A comparison of minimum direct gaps in crystals of space group R-3 that contain oxygen

Listed below are the minimum direct gaps of 12 crystals of space group R-3 that contain oxygen, as obtained from calculations at the LDA (VWN) level with FLEUR MaX-R8.1. All structures were first relaxed using r2SCAN, and the present calculations were performed on these relaxed structures. The column for mean atomic mass is derived from the chemical formulae rather than from the calculations.

```
crystal,mean atomic mass (u),minimum direct gap (eV)
Ba2LaTaO6,69,3.7
La2MgGeO6,47,4.4
HfCdO3,68,3.0
La2TiPbO6,63,2.1
La2TiZnO6,49,3.0
La2MgSiO6,43,4.0
La2MgTiO6,45,3.3
LuSbO3,69,3.2
BiSbO3,76,2.4
ScAl3O6,22,5.1
Al3InO6,29,3.9
Al3GaO6,25,4.9
```

ScAl3O6 shows the largest minimum direct gap in the set, 5.1 eV, while the smallest minimum direct gap, 2.1 eV, is found for La2TiPbO6. The data suggest an inverse tendency: where the minimum direct gap is larger, the mean atomic mass is usually lower. One departure from the trend concerns Ba2LaTaO6 and La2TiZnO6. With 3.7 eV against 3.0 eV, Ba2LaTaO6 has the larger minimum direct gap, but its mean atomic mass (69 u) is higher than that of La2TiZnO6 (49 u). The tendency is also not borne out by LuSbO3 and La2TiPbO6. In this case the crystal with the larger minimum direct gap, LuSbO3 at 3.2 eV versus 2.1 eV, has the higher mean atomic mass, 69 u against 63 u. Averaged over the 3 crystals that contain aluminium, the minimum direct gap is 4.6 eV. The remaining crystals average 3.2 eV.